## Table of distance to the site's neighbours, change in volume per atom, substitution energy and density of states near the Fermi level for point defects in crystals that contain silicon

The table below lists the distance to the site's neighbours, change in volume per atom, substitution energy and density of states near the Fermi level of 16 point defects in crystals that contain silicon. All values were calculated with HSE06 in the unnamed code.

<table>
<tr><th>crystal</th><th>crystal structure</th><th>defect</th><th>mean distance to neighbours (Å)</th><th>change in volume (%)</th><th>substitution energy (eV)</th><th>DOS within 0.4 eV of the Fermi level (states/eV per atom)</th></tr>
<tr><td>BaSi2</td><td>CdI2 type</td><td>W-doped, cell of 27 atoms</td><td>2.680</td><td>−2.992</td><td>4.7</td><td>0.357</td></tr>
<tr><td>Pt2Si</td><td>I4/mmm</td><td>Mn-doped, cell of 24 atoms</td><td>2.625</td><td>−1.826</td><td>2.5</td><td>0.145</td></tr>
<tr><td>PtSi</td><td>Pnma</td><td>Fe-doped, cell of 32 atoms</td><td>2.562</td><td>−1.677</td><td>1.5</td><td>0.195</td></tr>
<tr><td>WSi2</td><td>I4/mmm</td><td>Ni-doped, cell of 27 atoms</td><td>2.588</td><td>−0.497</td><td>2.1</td><td>0.105</td></tr>
<tr><td>HfSi2</td><td>Cmcm</td><td>Sc-doped, cell of 30 atoms</td><td>2.780</td><td>0.223</td><td>−0.2</td><td>0.179</td></tr>
<tr><td>Nb5Si3</td><td>P6_3/mcm</td><td>As-doped, cell of 32 atoms</td><td>2.821</td><td>0.231</td><td>−0.1</td><td>0.412</td></tr>
<tr><td>Hf3Si2</td><td>P4/mbm</td><td>Ge-doped, cell of 30 atoms</td><td>2.763</td><td>0.360</td><td>0.2</td><td>0.506</td></tr>
<tr><td>Zr5Si3</td><td>P6_3/mcm</td><td>Sb-doped, cell of 48 atoms</td><td>2.991</td><td>0.902</td><td>0.4</td><td>0.377</td></tr>
<tr><td>Ti5Si3</td><td>P6_3/mcm</td><td>Sb-doped, cell of 48 atoms</td><td>2.793</td><td>1.205</td><td>0.9</td><td>0.425</td></tr>
<tr><td>Hf5Si3</td><td>P6_3/mcm</td><td>Sb-doped, cell of 32 atoms</td><td>2.965</td><td>1.478</td><td>0.8</td><td>0.383</td></tr>
<tr><td>AlCo2Si2</td><td>P-3m1</td><td>Cd-doped, cell of 45 atoms</td><td>2.459</td><td>1.497</td><td>2.9</td><td>0.251</td></tr>
<tr><td>Ta2Si</td><td>I4/mcm</td><td>Pb-doped, cell of 24 atoms</td><td>3.069</td><td>1.533</td><td>4.0</td><td>0.419</td></tr>
<tr><td>Y5Si3</td><td>P6_3/mcm</td><td>Pb-doped, cell of 32 atoms</td><td>3.279</td><td>1.543</td><td>0.4</td><td>0.435</td></tr>
<tr><td>TiSi</td><td>Pnma</td><td>Sb-doped, cell of 32 atoms</td><td>2.765</td><td>2.880</td><td>5.4</td><td>0.332</td></tr>
<tr><td>FeSi</td><td>CsCl type</td><td>Sb-doped, cell of 32 atoms</td><td>2.438</td><td>3.829</td><td>4.5</td><td>0.321</td></tr>
<tr><td>CoSi2</td><td>fluorite</td><td>Sb-doped, cell of 24 atoms</td><td>2.645</td><td>7.178</td><td>3.7</td><td>0.158</td></tr>
</table>

Looking at the distance to the site's neighbours column, the largest value is 3.279 Å for Pb-doped Y5Si3 and the smallest is 2.438 Å for Sb-doped FeSi. Crystals with a larger distance to the site's neighbours mostly have a higher density of states near the Fermi level as well, though this is a tendency and not a strict rule. Sb-doped Zr5Si3 and Ge-doped Hf3Si2 go against this trend. Sb-doped Zr5Si3 has the larger distance to the site's neighbours of the two (2.991 Å against 2.763 Å), yet its density of states near the Fermi level (0.377 states/eV per atom) is lower than that of Ge-doped Hf3Si2 (0.506 states/eV per atom). The same kind of deviation appears when Mn-doped Pt2Si is compared with Sb-doped FeSi. The distance to the site's neighbours is larger for Mn-doped Pt2Si than for Sb-doped FeSi, at 2.625 Å and 2.438 Å respectively, whereas the density of states near the Fermi level is lower for Mn-doped Pt2Si than for Sb-doped FeSi, at 0.145 states/eV per atom against 0.321 states/eV per atom.

The defects are neutral, and their energies are for atoms exchanged with the pure elements.